## A table of crystals that contain lead and their minimum direct gaps

This table collects 9 crystals that contain lead together with their minimum direct gaps. The values come from calculations with HSE06@PBE, run in GPAW. Before these calculations, the crystal structures had been relaxed with a different method, r2SCAN+D3(BJ). The mean atomic mass in the table is not a result of the calculations. It follows directly from the chemical formula.

```
crystal,minimum direct gap (eV),mean atomic mass (u)
BaPbF4 (P4/nmm),5.18,70.1
SrPbCl4 (P4/nmm),4.57,72.8
PbO (P4/nmm),3.24,111.6
HgPbS2 (R3m),1.79,118.0
SnPbI6 (R3),1.41,135.9
HgPbSe2 (R3m),1.22,141.4
PbI2 (P3m1),2.88,153.7
PbI2 (P6_3mc),2.89,153.7
HgPbTe2 (R3m),1.20,165.7
```

Of all the crystals in the table, BaPbF4 has the largest minimum direct gap, 5.18 eV, and HgPbTe2 has the smallest, 1.20 eV. As a general tendency, the mean atomic mass is lower where the minimum direct gap is larger. PbI2 (P6_3mc) and SnPbI6 go against this. With 2.89 eV, PbI2 (P6_3mc) has the larger minimum direct gap (for SnPbI6 it is 1.41 eV), but the mean atomic mass of PbI2 (P6_3mc), 153.7 u, is higher than that of SnPbI6, 135.9 u. For HgPbS2 1.79 eV, HgPbSe2 1.22 eV, HgPbTe2 1.20 eV, where one element moves down its group and the rest stays the same, the minimum direct gap drops from each crystal to the next. The crystals that contain mercury, 3 in all, have a mean minimum direct gap of 1.40 eV, while the other crystals have a mean of 3.36 eV.